## Calculated band gap and electron affinity of films with (11-20) faces that contain tellurium

Below are 7 films with (11-20) faces that contain tellurium. For each one, VASP 6.6.1 calculations at the PBE level give the band gap and electron affinity shown.

| crystal | crystal structure | film | band gap (eV) | electron affinity (eV) |
|---|---|---|---|---|
| ZnCdTeSe(11-20) | R3m | 6.6 Å | 1.51 | 3.956 |
| Zn2BeHg2Te5(11-20) | R3m | 4.4 Å | 1.78 | 3.573 |
| Ga2SiTe(11-20) | P3m1 | 8.3 Å | 0.91 | 3.986 |
| MgSnTeC(11-20) | R3m | 5.8 Å | 0.33 | 4.149 |
| Be3CdTe2S2(11-20) | R3m | 9.8 Å | 1.78 | 3.532 |
| MgCdTe2(11-20) | P3m1 | 11.4 Å | 1.84 | 3.740 |
| Cd4Te3Se(11-20) | R3m | 11.5 Å | 1.16 | 4.203 |

As the electron affinity rises, the band gap tends to fall. The tendency breaks for MgCdTe2(11-20) and Be3CdTe2S2(11-20). With 3.740 eV against 3.532 eV, the electron affinity of MgCdTe2(11-20) is larger, yet its band gap (1.84 eV) is larger than that of Be3CdTe2S2(11-20) (1.78 eV). Cd4Te3Se(11-20) has the largest electron affinity in the table, 4.203 eV, and Be3CdTe2S2(11-20) has the smallest, 3.532 eV.